For this table I ran GPAW with PBEsol on 6 oxygen interstitials and took their maximum gap near the Fermi level and maximum shift of a host atom from the output.

```
crystal    crystal structure                            defect  max. gap near the Fermi level (eV)  max. shift of a host atom (Å)
Bi2SeO2               I4/mmm  O interstitial, cell of 26 atoms                               0.294                          0.621
Si3Ge                  P-4m2  O interstitial, cell of 33 atoms                               0.499                          0.427
TiSiC2                   R3m  O interstitial, cell of 29 atoms                               1.093                          0.507
S                     P3_121  O interstitial, cell of 25 atoms                               1.872                          0.814
SiGeO4                  P2_1  O interstitial, cell of 25 atoms                               3.283                          0.693
ScInSi2O7                 C2  O interstitial, cell of 34 atoms                               3.306                          0.407
```

I can't find any clear relation between maximum gap near the Fermi level and maximum shift of a host atom in this table. If I take only the 3 crystals that contain oxygen, the maximum gap near the Fermi level averages 2.294 eV. The others average 1.155 eV.

Although the O interstitial in SiGeO4 and the O interstitial in ScInSi2O7 are about level in maximum gap near the Fermi level, at 3.283 eV and 3.306 eV, they are well apart in maximum shift of a host atom, at 0.693 Å and 0.407 Å. The spread in maximum gap near the Fermi level is set by the O interstitial in ScInSi2O7, at 3.306 eV, and the O interstitial in Bi2SeO2, at 0.294 eV.